This table contains calculated values of electronic permittivity, minimum direct gap and maximum zone-centre phonon frequency without LO shift for 12 crystals that contain rubidium. All calculations were done in VASP 6.6.1 using PBE.

| crystal | structure | electronic relative permittivity | minimum direct gap (eV) | max. phonon at Γ, no LO shift (cm⁻¹) |
|---|---|---|---|---|
| RbIO4 | I4_1/a | 2.6 | 2.483 | 809.9 |
| RbTaO3 | P4mm | 5.0 | 2.845 | 599.6 |
| Rb2SnCl6 | Fm-3m | 2.7 | 2.537 | 286.0 |
| CsRbICl | R3m | 2.6 | 3.805 | 100.8 |
| Cs2RbI3 | I4/mmm | 2.7 | 3.801 | 63.8 |
| RbBe2BO3F2 | R32 | 2.2 | 5.947 | 1265.6 |
| RbKCd2F6 | Fm-3m | 2.3 | 3.097 | 479.4 |
| RbKH2 | P4/mmm | 2.8 | 2.853 | 622.5 |
| RbTaO3 | cubic perovskite | 5.8 | 2.495 | 466.1 |
| CsRbF2 | P4/mmm | 2.2 | 5.172 | 160.2 |
| RbTaO3 | Amm2 | 5.1 | 3.070 | 538.3 |
| Rb2TiF6 | P-3m1 | 2.3 | 4.856 | 565.1 |

Although RbIO4 and RbTaO3 (cubic perovskite) are close in minimum direct gap, at 2.483 eV and 2.495 eV, their electronic permittivity values of 2.6 and 5.8 are clearly different. A larger minimum direct gap usually goes together with a lower electronic permittivity in this table.

This does not hold for RbTaO3 (Amm2) and RbIO4: RbTaO3 (Amm2) has the larger minimum direct gap of the two, 3.070 eV compared with 2.483 eV, while its electronic permittivity of 5.1 is higher than the 2.6 of RbIO4. For the 3 crystals that contain tantalum, the mean electronic permittivity is 5.3. The rest have a mean of 2.5.

Not all of these crystals are necessarily possible to make, and this is not shown by calculations of this kind. Some exist only on paper.